For 13 crystals that contain platinum, the table gives the mean nearest-neighbour distance and density. These are calculated values, obtained with AM05 in VASP 6.6.1.

```
crystal,structure,mean nearest-neighbour distance (Å),density (g/cm³)
Al4Ni3Cu2Pt,P3m1,2.39,7.401
Al4Ni3Pt,Pm,2.43,7.889
Al6Ni2PtRh3,P4mm,2.54,8.424
BaGa3Pt,I4mm,2.70,8.455
MnPtSb,half-Heusler,2.66,10.702
MnFeNiPt,Pmmm,2.56,12.581
MnFe2CoPt2,P4/mmm,2.54,13.275
Pt2SnBi,P-6m2,2.74,14.085
TaNbPtRu5,Pmm2,2.71,14.111
PtRu,CsCl type,2.65,17.121
Ta2PtRu,I4/mmm,2.78,17.535
Pt7Sb,Fm-3m,2.80,19.887
AuPt3,I4/mmm,2.79,21.134
```

Of all the crystals listed, AuPt3 has the highest density (21.134 g/cm³) and Al4Ni3Cu2Pt the lowest (7.401 g/cm³). If you sort the crystals by mean nearest-neighbour distance, the density mostly increases along with it, though a few crystals break the pattern. One exception is BaGa3Pt, with a mean nearest-neighbour distance of 2.70 Å and a density of 8.455 g/cm³, compared with MnFe2CoPt2, with a mean nearest-neighbour distance of 2.54 Å and a density of 13.275 g/cm³. Its mean nearest-neighbour distance is larger, but its density is lower. Pt2SnBi and PtRu also go against the tendency. The mean nearest-neighbour distance of Pt2SnBi is larger (2.74 Å against 2.65 Å), but its density (14.085 g/cm³) is lower than that of PtRu (17.121 g/cm³). Averaged over the 3 crystals that contain aluminium, the density is 7.905 g/cm³. For the rest of the table it is 14.889 g/cm³.